The 8 crystals that contain oxygen in the table below are compared by their band gap, density, formation energy and mean nearest-neighbour distance. Every entry is a calculated value, obtained with r2SCAN as implemented in VASP.

```
crystal	band gap (eV)	density (g/cm³)	formation energy (eV/atom)	mean nearest-neighbour distance (Å)
Al4B2O (Cm)	0.0	2.28	-0.3911	1.872
PtO2 (rutile)	0.0	11.43	-0.5991	1.989
ZnHgO2 (I4_1/amd)	0.0	10.07	-0.8257	2.099
SnO2 (P6_3/mmc)	2.4	2.90	-1.3481	1.914
HfTiO (P2/m)	0.0	9.77	-1.9368	2.212
ZrTi2Pb3O9 (Cmmm)	2.5	8.11	-2.6103	2.095
LaSc2TiO6 (R3)	0.0	4.93	-3.5873	2.098
Y2O3 (Pnma)	3.3	5.85	-3.8384	2.266
```

Among these crystals, Al4B2O has the highest formation energy, at −0.3911 eV/atom, and Y2O3 the lowest, at −3.8384 eV/atom. Broadly speaking, mean nearest-neighbour distance and formation energy move in opposite directions in this table. The trend fails for ZnHgO2 against ZrTi2Pb3O9: ZnHgO2 leads in mean nearest-neighbour distance (2.099 Å against 2.095 Å), but its formation energy is higher (−0.8257 eV/atom against −2.6103 eV/atom). The comparison of HfTiO with LaSc2TiO6 yields a further exception. Here HfTiO shows the larger mean nearest-neighbour distance, 2.212 Å against 2.098 Å for LaSc2TiO6, and still its formation energy is higher, namely −1.9368 eV/atom rather than −3.5873 eV/atom. Similar mean nearest-neighbour distances of 2.099 Å and 2.098 Å conceal a clear difference in formation energy between ZnHgO2 and LaSc2TiO6: −0.8257 eV/atom compared with −3.5873 eV/atom.